For 6 crystals that contain fluorine, the degree of spin polarisation near the Fermi level, maximum zone-centre phonon frequency without LO shift and minimum optical phonon frequency were calculated with the unnamed plane-wave code at the PBE level and are given in the table. Unlike the other columns, the mean atomic mass is not calculated but taken from the formula.

<table>
<tr><th>crystal</th><th>structure</th><th>degree of spin polarisation (%)</th><th>mean atomic mass (u)</th><th>max. phonon at Γ, no LO shift (cm⁻¹)</th><th>min. optical phonon at Γ (cm⁻¹)</th></tr>
<tr><td>Li2VF6</td><td>P-31m</td><td>100</td><td>19.9</td><td>571.20</td><td>-613.7</td></tr>
<tr><td>Na2CrFeF6</td><td>C2/m</td><td>23</td><td>26.8</td><td>464.43</td><td>-262.1</td></tr>
<tr><td>Cs2ZnMoF6</td><td>Fm-3m</td><td>100</td><td>54.1</td><td>558.21</td><td>-66.5</td></tr>
<tr><td>NiSnPF</td><td>P4/mmm</td><td>79</td><td>56.8</td><td>352.97</td><td>-103.0</td></tr>
<tr><td>CoSnPF</td><td>P4/mmm</td><td>75</td><td>56.9</td><td>353.39</td><td>-119.9</td></tr>
<tr><td>Cs2CdMoF6</td><td>Fm-3m</td><td>100</td><td>58.8</td><td>556.78</td><td>-71.2</td></tr>
</table>

A higher degree of spin polarisation near the Fermi level usually goes together with a higher maximum zone-centre phonon frequency without LO shift in this table. This does not hold for NiSnPF and Na2CrFeF6: NiSnPF has the higher degree of spin polarisation near the Fermi level of the two, 79 % compared with 23 %, while its maximum zone-centre phonon frequency without LO shift of 352.97 cm⁻¹ is lower than the 464.43 cm⁻¹ of Na2CrFeF6.

Imaginary phonon frequencies appear in the table with a negative sign. Their presence shows that the structure cannot remain stable in this form.